The maximum gap near the Fermi level and change in volume per atom shown here were obtained from rVV10 calculations in the unnamed plane-wave code for 17 point defects in crystals that contain sulfur.

| crystal | crystal structure | defect | max. gap near the Fermi level (eV) | change in volume (%) |
|---|---|---|---|---|
| ZrS2 | CdI2 type | Mo-doped, cell of 27 atoms | 0.2 | -2.129 |
| GeSb4Te6S | P-3m1 | Ti-doped, cell of 48 atoms | 0.3 | -0.549 |
| WMoTe2S2 | Cm | Al-doped, cell of 36 atoms | 0.3 | 0.544 |
| Hf2PtS6 | P-3m1 | P-doped, cell of 36 atoms | 0.4 | -1.186 |
| Zr2Hf3SeS9 | Cm | P-doped, cell of 30 atoms | 0.5 | -0.787 |
| Ge4SnTe4S | R3m | Sb-doped, cell of 30 atoms | 0.5 | -0.099 |
| Ge4TeSe2S | Pm | As-doped, cell of 32 atoms | 0.5 | -0.350 |
| ZrS3 | P2_1/m | N-doped, +2% biaxial strain in the (001) plane, cell of 32 atoms | 0.6 | -0.570 |
| HfS2 | CdI2 type | Pd-doped, cell of 27 atoms | 0.6 | -1.549 |
| WMo3S8 | P-6m2 | Se-doped, cell of 36 atoms | 0.8 | 0.673 |
| As2S3 | C2/m | C-doped, cell of 30 atoms | 0.8 | 0.303 |
| GeS | Pnma | Sb-doped, cell of 32 atoms | 0.8 | 0.079 |
| WS2 | P6_3/mmc | Se-doped, cell of 24 atoms | 0.9 | 1.000 |
| Bi4Se3S3 | Pm | Si-doped, cell of 40 atoms | 1.0 | 1.087 |
| SnS | Pnma | Br-doped, +2.4% biaxial strain in the (100) plane, cell of 32 atoms | 1.0 | 0.751 |
| GaS | R-3m | 12.5% Al | 1.1 | -0.064 |
| SiS2 | CdI2 type | Se-doped, cell of 54 atoms | 1.2 | 0.604 |

At the top end, the change in volume per atom of Si-doped Bi4Se3S3 was 1.087 %. At the bottom end was Mo-doped ZrS2, with a change in volume per atom of -2.129 %. Crystals with a larger maximum gap near the Fermi level tended to have a larger change in volume per atom as well. The trend was broken by N-doped ZrS3 and Al-doped WMoTe2S2: although the maximum gap near the Fermi level of N-doped ZrS3 (0.6 eV) was larger than that of Al-doped WMoTe2S2 (0.3 eV), its change in volume per atom (-0.570 %) was smaller than that of Al-doped WMoTe2S2 (0.544 %). Another exception was GaS with 12.5% Al compared with Se-doped WMo3S8. With 1.1 eV, GaS with 12.5% Al had the larger maximum gap near the Fermi level (against 0.8 eV for Se-doped WMo3S8), yet we obtained a smaller change in volume per atom for GaS with 12.5% Al, -0.064 % against 0.673 %.